**Crystals of two elements: maximum zone-centre phonon frequency without LO shift and density**

This table holds 10 crystals of two elements. Each row gives the maximum zone-centre phonon frequency without LO shift and density, calculated with PET-OMat-S in UPET 0.3.1.

| crystal | structure | max. phonon at Γ, no LO shift (cm⁻¹) | density (g/cm³) |
|---|---|---|---|
| TiPt3 | Cu3Au type | 168 | 17.12 |
| AgW4 | Fmmm | 200 | 17.04 |
| CoRu7 | Pmmm | 219 | 11.82 |
| HfAl | WC type | 302 | 8.69 |
| PbTe | NiAs type | 105 | 7.72 |
| Cu3Sb2 | Pn-3m | 207 | 6.82 |
| PdS | P4_2/mmc | 389 | 5.95 |
| MnN | zinc blende | 551 | 5.74 |
| EuAl4 | I4/mmm | 380 | 4.06 |
| TiAl3 | I4/mmm | 340 | 3.38 |

The density and the maximum zone-centre phonon frequency without LO shift tend to move in opposite directions. A higher density usually goes with a lower maximum zone-centre phonon frequency without LO shift. An exception is AgW4 against PbTe: AgW4 has the higher density of the two (17.04 g/cm³ against 7.72 g/cm³), yet its maximum zone-centre phonon frequency without LO shift of 200 cm⁻¹ is higher than that of PbTe (105 cm⁻¹).